# Computed basal-plane product of resistivity and mean free path, degree of spin polarisation near the Fermi level and basal-plane Drude plasma energy for crystals that contain cobalt

I ran PBEsol calculations in VASP 6.6.1 for 6 crystals that contain cobalt, and the table below gives the basal-plane product of resistivity and mean free path, degree of spin polarisation near the Fermi level and basal-plane Drude plasma energy that came out of them.

| crystal | basal-plane product of resistivity and mean free path (×10⁻¹⁶ Ω m²) | degree of spin polarisation (%) | basal-plane Drude plasma energy (eV) |
|---|---|---|---|
| In2CoCu (P4/mmm) | 12.412 | 16 | 5.537 |
| CoNiPt2 (R3m) | 5.044 | 55 | 7.389 |
| CoCu2 (CdI2 type) | 6.144 | 54 | 6.671 |
| Al3CoNiIr (P4mm) | 11.936 | 19 | 4.866 |
| Co2NiAg (R3m) | 6.268 | 65 | 6.265 |
| AlCoCu2 (R3m) | 8.612 | 44 | 5.099 |

The highest degree of spin polarisation near the Fermi level belongs to Co2NiAg and the lowest degree of spin polarisation near the Fermi level belongs to In2CoCu, with values of 65 % and 16 %. The basal-plane product of resistivity and mean free path tends to move opposite to the degree of spin polarisation near the Fermi level, in the sense that crystals whose degree of spin polarisation near the Fermi level is higher mostly have a smaller basal-plane product of resistivity and mean free path. An example that does not follow the pattern is Co2NiAg, whose degree of spin polarisation near the Fermi level of 65 % exceeds the 55 % of CoNiPt2, while the basal-plane product of resistivity and mean free path of Co2NiAg (6.268 ×10⁻¹⁶ Ω m²) is larger than that of CoNiPt2 (5.044 ×10⁻¹⁶ Ω m²).